## Calculated volume per atom, density and formation energy for crystals that contain copper

Listed below are 17 crystals that contain copper with their volume per atom, density and formation energy, all calculated in SevenNet 0.13.0 with SevenNet-0.

```json
[
  {"crystal": "LaMnCuIr2As12", "structure": "P-1", "volume per atom (Å³)": 18.6, "density (g/cm³)": 8.092, "formation energy (eV/atom)": -0.428},
  {"crystal": "NbCuO3", "structure": "C2/m", "volume per atom (Å³)": 15.6, "density (g/cm³)": 4.340, "formation energy (eV/atom)": -1.856},
  {"crystal": "SrCu2O2", "structure": "I4_1/amd", "volume per atom (Å³)": 15.0, "density (g/cm³)": 5.448, "formation energy (eV/atom)": -1.402},
  {"crystal": "Cu2SiO4", "structure": "I4_1/amd", "volume per atom (Å³)": 11.1, "density (g/cm³)": 4.691, "formation energy (eV/atom)": -1.437},
  {"crystal": "NiCu", "structure": "Cmmm", "volume per atom (Å³)": 11.3, "density (g/cm³)": 8.975, "formation energy (eV/atom)": 0.061},
  {"crystal": "K2Na3CuSb2", "structure": "R3m", "volume per atom (Å³)": 30.3, "density (g/cm³)": 3.109, "formation energy (eV/atom)": -0.377},
  {"crystal": "CuIr2", "structure": "I4/mcm", "volume per atom (Å³)": 14.2, "density (g/cm³)": 17.495, "formation energy (eV/atom)": 0.334},
  {"crystal": "AlCu3", "structure": "Pmmm", "volume per atom (Å³)": 12.5, "density (g/cm³)": 7.241, "formation energy (eV/atom)": -0.163},
  {"crystal": "CeCuSn", "structure": "P6_3/mmc", "volume per atom (Å³)": 23.3, "density (g/cm³)": 7.658, "formation energy (eV/atom)": -0.482},
  {"crystal": "Al5CoNi3Cu", "structure": "P4mm", "volume per atom (Å³)": 12.3, "density (g/cm³)": 5.870, "formation energy (eV/atom)": -0.583},
  {"crystal": "FeCu2Sn", "structure": "Amm2", "volume per atom (Å³)": 14.2, "density (g/cm³)": 8.841, "formation energy (eV/atom)": 0.051},
  {"crystal": "Th2Cu", "structure": "I4/mcm", "volume per atom (Å³)": 25.6, "density (g/cm³)": 11.420, "formation energy (eV/atom)": -0.103},
  {"crystal": "Cs2CuAsBr6", "structure": "Fm-3m", "volume per atom (Å³)": 32.1, "density (g/cm³)": 4.574, "formation energy (eV/atom)": -1.071},
  {"crystal": "CuO", "structure": "rock salt", "volume per atom (Å³)": 9.5, "density (g/cm³)": 6.945, "formation energy (eV/atom)": -0.445},
  {"crystal": "AlCu", "structure": "Pmma", "volume per atom (Å³)": 13.3, "density (g/cm³)": 5.645, "formation energy (eV/atom)": -0.219},
  {"crystal": "CuAgSn2", "structure": "P3m1", "volume per atom (Å³)": 21.6, "density (g/cm³)": 7.874, "formation energy (eV/atom)": 0.165},
  {"crystal": "Gd2CuS4", "structure": "I4/mmm", "volume per atom (Å³)": 20.7, "density (g/cm³)": 5.808, "formation energy (eV/atom)": -1.364}
]
```

At 32.1 Å³, the volume per atom of Cs2CuAsBr6 is the largest in the table. That of CuO, at 9.5 Å³, is the smallest. In this table, the density and the volume per atom show no clear relation. To obtain the density in g/cm³, divide the mean atomic mass in u by the volume per atom in Å³ and multiply by 1.6605.